**Computed band gap and mean nearest-neighbour distance, crystals of three elements**

Scope: 10 crystals of three elements. Quantities: band gap and mean nearest-neighbour distance. Method: PBE+D3(BJ), run in CP2K. The column for mean atomic mass follows directly from each formula and involves no calculation of the crystal.

| crystal | mean atomic mass (u) | band gap (eV) | mean nearest-neighbour distance (Å) |
|---|---|---|---|
| Bi3Te2Se (P-3m1) | 160.2 | 0.000 | 3.05 |
| GaIn3Sb4 (Amm2) | 112.7 | 0.000 | 2.76 |
| CsCdBr3 (cubic perovskite) | 97.0 | 0.666 | 3.01 |
| GaIn3P4 (Amm2) | 67.3 | 0.518 | 2.46 |
| CuBiO3 (R-3c) | 64.1 | 0.000 | 1.97 |
| Ca4GeBr4 (P-43m) | 61.4 | 0.429 | 2.92 |
| Na5CuSb2 (R-3m) | 52.8 | 0.285 | 2.90 |
| AlAgS2 (P3m1) | 49.7 | 1.752 | 2.40 |
| AlB3As4 (Imm2) | 44.9 | 0.000 | 2.01 |
| GaAl3N4 (P-43m) | 25.8 | 3.466 | 1.90 |

The mean nearest-neighbour distance and the mean atomic mass tend to rise together. Where the mean nearest-neighbour distance is larger, the mean atomic mass is mostly higher. Compare Ca4GeBr4 and GaIn3Sb4. The mean nearest-neighbour distance is 2.92 Å for Ca4GeBr4 and 2.76 Å for GaIn3Sb4, and the mean atomic mass is 61.4 u for Ca4GeBr4 and 112.7 u for GaIn3Sb4. The crystal with the larger mean nearest-neighbour distance thus has the lower mean atomic mass, against the tendency. The mean nearest-neighbour distance of Bi3Te2Se, 3.05 Å, is close to that of CsCdBr3, 3.01 Å. Their mean atomic masses differ clearly: 160.2 u against 97.0 u. The extremes of mean nearest-neighbour distance are 3.05 Å for Bi3Te2Se and 1.90 Å for GaAl3N4. Calculated with PBE+D3(BJ), band gaps usually come out below the measured values.